Below are calculated values of the band gap, formation energy, density and mean nearest-neighbour distance for 10 crystals that contain oxygen. The method is PBEsol, and the program is the unnamed code.

| crystal | band gap (eV) | formation energy (eV/atom) | density (g/cm³) | mean nearest-neighbour distance (Å) |
|---|---|---|---|---|
| V2MoO8 (Cmm2) | 0.8 | -2.1684 | 3.80 | 1.724 |
| NiAsO4 (I4_1md) | 0.0 | -1.0491 | 5.92 | 1.828 |
| Zr2SiGeO8 (Imm2) | 2.3 | -2.7219 | 5.32 | 1.859 |
| NbSbO4 (Pnna) | 2.5 | -2.1733 | 5.67 | 1.943 |
| Sr2NbAlO6 (Fm-3m) | 3.1 | -3.1042 | 5.55 | 2.081 |
| LuAlBi2O6 (P4/mmm) | 0.0 | -1.9266 | 9.32 | 2.086 |
| Nd2MnO4 (Fmmm) | 0.0 | -2.7589 | 7.68 | 2.099 |
| HfTiPb2O6 (I4/m) | 2.1 | -2.4609 | 9.50 | 2.109 |
| Ca2Eu2As2O (Cmm2) | 0.0 | -1.7169 | 5.61 | 2.586 |
| Sr5CaGeSnO2 (Amm2) | 0.0 | -1.5419 | 4.67 | 2.654 |

Compare V2MoO8 with NbSbO4. Their values of formation energy are close, at -2.1684 eV/atom and -2.1733 eV/atom. Their values of band gap are not: 0.8 eV and 2.5 eV. Most crystals with a higher formation energy have a smaller band gap. The rule is not strict. The tendency fails for V2MoO8 and Nd2MnO4. Of the two, V2MoO8 has the higher formation energy, with -2.1684 eV/atom against -2.7589 eV/atom. But the band gap of V2MoO8 is larger: 0.8 eV against 0.0 eV.